Carbon-doped crystals: distance to the site's neighbours, substitution energy and gap between filled and empty levels

Calculations with r2SCAN+rVV10 in the unnamed plane-wave code gave the distance to the site's neighbours, substitution energy and gap between filled and empty levels listed here for 6 carbon-doped crystals.

| crystal | crystal structure | defect | mean distance to neighbours (Å) | substitution energy (eV) | gap between filled and empty levels (eV) |
|---|---|---|---|---|---|
| BaLiP | P-62m | C-doped, cell of 27 atoms | 3.067 | 5.2 | 0.6 |
| GaSb | zinc blende | C-doped, cell of 32 atoms | 2.318 | 4.2 | 0.0 |
| PbTiO3 | P4mm | C-doped, cell of 30 atoms | 2.038 | 8.1 | 0.8 |
| GeSe | Pnma | C-doped, cell of 32 atoms | 1.945 | 3.9 | 0.9 |
| SiO2 | P4_2/mnm | C-doped, cell of 48 atoms | 1.892 | 9.2 | 3.4 |
| ZrSiO4 | I4_1/amd | C-doped, cell of 36 atoms | 1.778 | 8.9 | 1.8 |

Across the table, the gap between filled and empty levels tends to be larger in crystals whose substitution energy is higher. C-doped BaLiP departs from this pattern relative to C-doped GeSe. Its substitution energy is higher, 5.2 eV against 3.9 eV, while its gap between filled and empty levels is smaller, 0.6 eV against 0.9 eV. Of the crystals, 3 contain oxygen. Their mean substitution energy is 8.7 eV, compared with 4.4 eV for the remainder.

Only neutral defects are considered. Atoms removed or added are exchanged with the pure elements.